Results for crystals of space group R3m: volume per atom, formation energy and density

For 6 crystals of space group R3m, we calculated the volume per atom, formation energy and density with PBEsol, using the unnamed code. The results are collected in the following table. No calculation is involved in the mean atomic mass. It is fixed by the formula.

| crystal | mean atomic mass (u) | volume per atom (Å³) | formation energy (eV/atom) | density (g/cm³) |
|---|---|---|---|---|
| Hf2TiNb2C5 | 65.07 | 11.25 | −0.85 | 9.602 |
| Ti2Ta5SiC6 | 78.62 | 11.53 | −0.71 | 11.323 |
| Ga5Sb2P3 | 68.51 | 23.33 | −0.22 | 4.877 |
| Hf3Ge5Sn2 | 113.60 | 28.02 | 0.31 | 6.732 |
| BeHg4Te4Se | 140.07 | 30.81 | −0.14 | 7.550 |
| MgCd4Te4Se | 106.33 | 32.74 | −0.50 | 5.393 |

Looking at the volume per atom column, the values range from 11.25 Å³ for Hf2TiNb2C5 up to 32.74 Å³ for MgCd4Te4Se. Crystals with a higher mean atomic mass mostly have a larger volume per atom as well. Ti2Ta5SiC6 and Ga5Sb2P3 go against this tendency. With a mean atomic mass of 78.62 u, Ti2Ta5SiC6 is above Ga5Sb2P3 (68.51 u), while the volume per atom of Ti2Ta5SiC6, 11.53 Å³, is smaller than that of Ga5Sb2P3, 23.33 Å³.